## Computed net spin moments per atom for crystals that contain lanthanum

For 12 crystals that contain lanthanum, the net spin moments per atom were calculated with PBE using SIESTA, and the results are given in the following table. Before these calculations, the structures had been relaxed using PBEsol. The column of mean atomic mass followed from the formula alone and was not part of the calculated results.

| crystal | mean atomic mass (u) | net moment per atom (μB) |
|---|---|---|
| LaMg2Mn (P4/mmm) | 60.6 | 0.89 |
| LaMn2Si2 (I4/mmm) | 61.0 | 0.71 |
| LaZnCo3Ni (P-6m2) | 73.3 | 0.61 |
| LaFeS3 (cubic perovskite) | 58.2 | 0.53 |
| La2FeSiO6 (P4/mmm) | 45.8 | 0.28 |
| La2CoO4 (I4/mmm) | 57.2 | 0.25 |
| La2CdMoO6 (R-3) | 58.2 | 0.20 |
| LaCo2P2 (I4/mmm) | 63.7 | 0.18 |
| La3Al2FeO9 (P4/mmm) | 44.7 | 0.16 |
| La2TiMnO6 (Fm-3m) | 47.7 | 0.10 |
| La2YTiO6 (P3m1) | 51.1 | 0.10 |
| CaLaNi2O6 (Fm-3m) | 39.2 | 0.08 |

Crystals with a higher mean atomic mass tended to have a larger net spin moment per atom as well. This tendency did not hold for LaCo2P2 and LaFeS3. Although LaCo2P2 had the higher mean atomic mass (63.7 u against 58.2 u), its net spin moment per atom of 0.18 μB was smaller than the 0.53 μB of LaFeS3. The net spin moment per atom ranged from 0.08 μB for CaLaNi2O6 to 0.89 μB for LaMg2Mn.